The density of states near the Fermi level, degree of spin polarisation near the Fermi level and net spin moment per atom shown below were not measured but calculated, with PBEsol in Quantum ESPRESSO, for 10 crystals of space group I4mm. The structures used here were not relaxed with the same method but had been relaxed beforehand with PBE.

```
crystal,DOS within 0.2 eV of the Fermi level (states/eV per atom),degree of spin polarisation (%),net moment per atom (μB)
FeCoPt,0.957,64,1.644
Fe2Co2Ni3,1.002,66,1.485
Fe2Co2Au3,1.014,69,1.344
FeNi3Pt,1.317,69,0.995
CoNiPt,1.145,67,0.972
CoNiPd,1.102,68,0.960
CoPdPt,0.959,63,0.901
CoNiCu,0.920,61,0.758
CoCuPt,0.919,62,0.735
KLaMoO4,0.342,26,0.197
```

- If we sort the table by density of states near the Fermi level, FeNi3Pt comes out on top with 1.317 states/eV per atom, and KLaMoO4 sits at the bottom with 0.342 states/eV per atom.
- The degree of spin polarisation near the Fermi level and the density of states near the Fermi level generally go up together here: where the degree of spin polarisation near the Fermi level is higher, the density of states near the Fermi level is usually higher too.
- Not every pair follows the trend, however. Fe2Co2Au3 has a higher degree of spin polarisation near the Fermi level than CoNiPt, with 69 % compared with 67 %, but its density of states near the Fermi level of 1.014 states/eV per atom is lower than the 1.145 states/eV per atom of CoNiPt.
- The mean density of states near the Fermi level is 1.097 states/eV per atom for the 5 crystals that contain nickel and 0.838 states/eV per atom for the crystals that remain.